For this report, the lattice parameter c and net spin moment per atom of 9 crystals of space group Cmcm were calculated with PBE using SIESTA, and the results are collected in the following table.

<table>
<tr><th>crystal</th><th>c (Å)</th><th>net moment per atom (μB)</th></tr>
<tr><td>CaFeSO</td><td>5.76</td><td>1.00</td></tr>
<tr><td>KLaCrO4</td><td>5.35</td><td>0.28</td></tr>
<tr><td>NaVNiO4</td><td>6.74</td><td>0.29</td></tr>
<tr><td>CrNiO4</td><td>6.21</td><td>0.33</td></tr>
<tr><td>NaCrF3</td><td>7.62</td><td>0.80</td></tr>
<tr><td>VPO4</td><td>6.41</td><td>0.33</td></tr>
<tr><td>CdIrO3</td><td>7.25</td><td>0.12</td></tr>
<tr><td>NaFeF3</td><td>7.51</td><td>0.80</td></tr>
<tr><td>CaCoSO</td><td>5.66</td><td>0.70</td></tr>
</table>

There is no clear link between the net spin moment per atom and the lattice parameter c in the data collected here. At 1.00 μB, the net spin moment per atom of CaFeSO is the largest in the table, whereas CdIrO3 has the smallest net spin moment per atom, with 0.12 μB.